**Work function and density of states near the Fermi level for films with (001) faces**

We calculated the work function and density of states near the Fermi level of 9 films with (001) faces at the BLYP level with SIESTA. The values are listed in the table below. The structures employed here were taken from earlier relaxations performed with r2SCAN.

\begin{tabular}{lrrrr}
\hline
crystal & crystal structure & film & work function (eV) & DOS within 0.2 eV of the Fermi level (states/eV per atom) \\
\hline
RhRu2(001) & C2/m & 18.4 Å & 4.399 & 1.121 \\
Sr2AlO4(001) & I4/mmm & 12.4 Å & 3.456 & 1.079 \\
Ti2N(001) & rutile & 7.5 Å & 2.260 & 1.048 \\
V3Cu2(001) & I4/mmm & 13.7 Å & 3.911 & 0.949 \\
ScC(001) & rock salt & 18.5 Å & 3.658 & 0.770 \\
Ni3Se4(001) & C2/m & 15.8 Å & 4.834 & 0.684 \\
Rh2WO6(001) & P4\_2/mnm & 18.0 Å & 4.058 & 0.395 \\
NiSi(001) & P2\_13 & 8.9 Å & 4.215 & 0.310 \\
Nb4O5(001) & P4\_2/nmc & 7.2 Å & 3.510 & 0.279 \\
\hline
\end{tabular}

Within this set, the density of states near the Fermi level shows no systematic dependence on the work function. With a work function of 3.456 eV for Sr2AlO4(001) and 3.510 eV for Nb4O5(001), the two crystals are almost equal in this respect, but the density of states near the Fermi level is 1.079 states/eV per atom for Sr2AlO4(001) and 0.279 states/eV per atom for Nb4O5(001).